### Calculated surface energy and density of states near the Fermi level for films that contain lithium

Values of surface energy and density of states near the Fermi level for 14 films that contain lithium are given below. They were computed with VASP 6.6.1 using r2SCAN.

```json
[
  {"crystal": "LiCoAs(001)", "crystal structure": "P4/nmm", "film": "12.1 Å", "surface energy (J/m²)": 0.4, "DOS within 0.2 eV of the Fermi level (states/eV per atom)": 0.7},
  {"crystal": "Li2CdGe(110)", "crystal structure": "Heusler", "film": "4.5 Å", "surface energy (J/m²)": 0.5, "DOS within 0.2 eV of the Fermi level (states/eV per atom)": 0.3},
  {"crystal": "LiHg(110)", "crystal structure": "CsCl type", "film": "6.9 Å", "surface energy (J/m²)": 0.6, "DOS within 0.2 eV of the Fermi level (states/eV per atom)": 0.3},
  {"crystal": "Li3Ga2(0001)", "crystal structure": "R-3m", "film": "4.6 Å", "surface energy (J/m²)": 0.7, "DOS within 0.2 eV of the Fermi level (states/eV per atom)": 0.5},
  {"crystal": "Li2GaAu(110)", "crystal structure": "F-43m", "film": "4.4 Å", "surface energy (J/m²)": 0.8, "DOS within 0.2 eV of the Fermi level (states/eV per atom)": 0.2},
  {"crystal": "LiPd2Ge(110)", "crystal structure": "Heusler", "film": "8.5 Å", "surface energy (J/m²)": 0.9, "DOS within 0.2 eV of the Fermi level (states/eV per atom)": 0.4},
  {"crystal": "LiMgPdSn(110)", "crystal structure": "F-43m", "film": "6.8 Å", "surface energy (J/m²)": 0.9, "DOS within 0.2 eV of the Fermi level (states/eV per atom)": 0.4},
  {"crystal": "LiZn3(0001)", "crystal structure": "P6_3/mmc", "film": "6.4 Å", "surface energy (J/m²)": 0.9, "DOS within 0.2 eV of the Fermi level (states/eV per atom)": 0.4},
  {"crystal": "LiFeO2(001)", "crystal structure": "I4_1/amd", "film": "4.1 Å", "surface energy (J/m²)": 0.9, "DOS within 0.2 eV of the Fermi level (states/eV per atom)": 0.2},
  {"crystal": "Li2InNi(110)", "crystal structure": "F-43m", "film": "10.8 Å", "surface energy (J/m²)": 1.0, "DOS within 0.2 eV of the Fermi level (states/eV per atom)": 0.5},
  {"crystal": "LiTiO2(001)", "crystal structure": "I4_1/amd", "film": "4.2 Å", "surface energy (J/m²)": 1.0, "DOS within 0.2 eV of the Fermi level (states/eV per atom)": 0.3},
  {"crystal": "LiGa2Ir(110)", "crystal structure": "Heusler", "film": "4.3 Å", "surface energy (J/m²)": 1.1, "DOS within 0.2 eV of the Fermi level (states/eV per atom)": 0.4},
  {"crystal": "LiSc2Pt(110)", "crystal structure": "Heusler", "film": "6.9 Å", "surface energy (J/m²)": 1.4, "DOS within 0.2 eV of the Fermi level (states/eV per atom)": 1.2},
  {"crystal": "LiC6(10-10)", "crystal structure": "P6/mmm", "film": "3.7 Å", "surface energy (J/m²)": 3.8, "DOS within 0.2 eV of the Fermi level (states/eV per atom)": 0.2}
]
```

Of all entries, LiC6(10-10) has the highest surface energy, at 3.8 J/m², and LiCoAs(001) the lowest, at 0.4 J/m². There is no evident relation between density of states near the Fermi level and surface energy among these crystals.